### Worked example with crystals of the CsCl type: mean nearest-neighbour distance, Fermi velocity and density of states near the Fermi level

Below you will find 6 crystals of the CsCl type. Their mean nearest-neighbour distance, Fermi velocity and density of states near the Fermi level were calculated with PBEsol+U, and VASP 6.6.1 was the program used.

```
crystal  mean nearest-neighbour distance (Å)  mean Fermi velocity (×10⁵ m/s)  DOS within 0.2 eV of the Fermi level (states/eV per atom)
ThGd                                    3.42                           3.468                                                        1.8
ThY                                     3.42                           3.531                                                        1.5
ThLa                                    3.46                           3.602                                                        2.0
GdCd                                    3.22                           3.989                                                        0.7
GdCu                                    3.00                           4.615                                                        0.9
LaAg                                    3.25                           4.615                                                        1.1
```

Among these crystals, ThLa has the highest density of states near the Fermi level (2.0 states/eV per atom). The lowest value, 0.7 states/eV per atom, is found for GdCd. One trend stands out: when the mean nearest-neighbour distance is larger, the density of states near the Fermi level is in most cases higher too. Looking closely, GdCd and GdCu do not fit the pattern. The mean nearest-neighbour distance is 3.22 Å for GdCd and 3.00 Å for GdCu, while the density of states near the Fermi level is 0.7 states/eV per atom for GdCd and 0.9 states/eV per atom for GdCu, so the density of states near the Fermi level of GdCd is lower. Of the crystals listed, 3 contain thorium. Their mean density of states near the Fermi level is 1.8 states/eV per atom, while the others have a mean of 0.9 states/eV per atom.